### Crystals of space group Pbcn: formation energies

Take 7 crystals of space group Pbcn. Their formation energies were worked out with PBE in CP2K, and that is what the table shows. Unlike the other columns, the mean atomic mass follows from the formula alone.

```
crystal  mean atomic mass (u)  formation energy (eV/atom)
TiO2                     26.6                     −3.0158
GeO2                     34.9                     −1.4554
In2O3                    55.5                     −1.4638
SnS2                     60.9                     −0.1419
Nb2C                     65.9                     −0.5573
Mo2C                     68.0                     −0.1726
W2C                     126.6                     −0.0882
```

Of all the crystals here, the formation energy is highest for W2C (−0.0882 eV/atom) and lowest for TiO2 (−3.0158 eV/atom). The formation energy and the mean atomic mass go the same way on the whole, in that the higher the one, the higher the other, as a rule rather than without fail. An exception is GeO2: its formation energy is higher than that of In2O3 (−1.4554 eV/atom against −1.4638 eV/atom), yet its mean atomic mass is lower (34.9 u against 55.5 u). The mean formation energy is −1.9783 eV/atom for the 3 crystals that contain oxygen and −0.2400 eV/atom for all the rest.